For 14 films that contain cadmium, ionisation energy, minimum direct gap, electron affinity and mean nearest-neighbour distance were computed at the r2SCAN level using the unnamed plane-wave code and are summarized in the table.

| crystal | crystal structure | film | ionisation energy (eV) | minimum direct gap (eV) | electron affinity (eV) | mean nearest-neighbour distance (Å) |
|---|---|---|---|---|---|---|
| Cd3Hg2Se2S3(11-20) | R3m | 8.6 Å | 5.90 | 1.4 | 4.464 | 2.51 |
| Mg2ZnCd2S5(100) | Imm2 | 6.0 Å | 6.12 | 2.5 | 3.601 | 2.39 |
| ZnCd2Se2S(100) | I-4m2 | 6.3 Å | 5.87 | 2.0 | 3.874 | 2.47 |
| CdGeAsP(11-20) | R3m | 4.1 Å | 5.63 | 1.3 | 4.364 | 2.36 |
| Mg3Zn2CdO6(10-10) | P31m | 5.0 Å | 6.10 | 2.5 | 3.557 | 1.91 |
| Cd2Ge2As3P(110) | – | 8 Å, P at the surface | 5.33 | 1.1 | 4.440 | 2.42 |
| CaZn2CdO4(110) | – | 9 Å, Ca at the surface | 3.99 | 1.8 | 3.178 | 2.15 |
| Zn2CdTe3(100) | I-4m2 | 8.8 Å | 5.44 | 2.1 | 3.381 | 2.64 |
| ZnCdTe2(010) | Cm | 8.8 Å | 5.51 | 2.0 | 3.463 | 2.66 |
| Mg2CdHgTe4(11-20) | P3m1 | 11.4 Å | 5.57 | 1.8 | 3.807 | 2.77 |
| CdSe(110) | – | 8 Å, Se at the surface | 5.20 | 0.4 | 4.834 | 2.67 |
| Cd3Hg2SeS4(100) | I-4m2 | 4.2 Å | 5.73 | 1.8 | 3.979 | 2.48 |
| Cd2Hg2Te3Se(11-20) | R3m | 6.9 Å | 5.38 | 1.3 | 4.117 | 2.73 |
| Zn2CdHg2Te5(010) | Imm2 | 4.5 Å | 5.27 | 1.8 | 3.484 | 2.67 |

CdSe(110) has the largest electron affinity in the table (4.834 eV), and CaZn2CdO4(110) has the smallest electron affinity (3.178 eV). The data show a general trend of minimum direct gap falling with increasing electron affinity. Compared with CaZn2CdO4(110), Mg2ZnCd2S5(100) has a larger electron affinity (3.601 eV against 3.178 eV), while its minimum direct gap is larger (2.5 eV against 1.8 eV). Crystals that contain zinc (7 in total) show a mean electron affinity of 3.505 eV, compared with 4.286 eV for the others.